# Progress table: maximum shift of a host atom and defect formation energy of nitrogen vacancies in crystals that contain nitrogen

Below are the maximum shift of a host atom and defect formation energy for 10 nitrogen vacancies in crystals that contain nitrogen. I obtained every value from PET-OMat-S calculations run in UPET 0.3.1.

```
crystal    crystal structure                                               defect  max. shift of a host atom (Å)  defect formation energy (eV)
Al6PN5                  P3m1            N vacancy (site 1 of 5), cell of 35 atoms                          0.055                          4.92
Al3InN4                 P3m1            N vacancy (site 3 of 4), cell of 31 atoms                          0.043                          4.48
GaAl3N4               Pmc2_1            N vacancy (site 1 of 4), cell of 31 atoms                          0.149                          4.19
Hf2TiCN2                P3m1            N vacancy (site 4 of 4), cell of 35 atoms                          0.047                          3.61
HfTi4N5                 C2/m           N vacancy (next to 6 Ti), cell of 29 atoms                          0.128                          2.97
GaIn3N4                   Pm            N vacancy (site 3 of 8), cell of 31 atoms                          0.303                          1.82
SiGe5N8                 R-3m  N vacancy (next to 3 Ge and 1 Si), cell of 27 atoms                          0.209                          1.71
W2MoN3                  P3m1            N vacancy (site 5 of 6), cell of 47 atoms                          0.164                          1.55
AlGaIn2N4                 Pm  N vacancy (next to 1 Ga and 3 In), cell of 31 atoms                          0.186                          1.13
Hf5GeN8                   Pm            N vacancy (site 4 of 8), cell of 27 atoms                          0.176                          0.88
```

I see a general tendency for a larger maximum shift of a host atom to go with a lower defect formation energy. The trend does not hold for the N vacancy in GaIn3N4 and the N vacancy in Hf5GeN8. Although the maximum shift of a host atom of the N vacancy in GaIn3N4 is larger (0.303 Å compared with 0.176 Å), its defect formation energy of 1.82 eV is higher than the 0.88 eV of the N vacancy in Hf5GeN8. The N vacancy in Al6PN5 comes out with the highest defect formation energy in the table, 4.92 eV, while the lowest defect formation energy, 0.88 eV, belongs to the N vacancy in Hf5GeN8. Averaged over the 4 crystals that contain aluminium, the defect formation energy is 3.68 eV. For the rest it is 2.09 eV.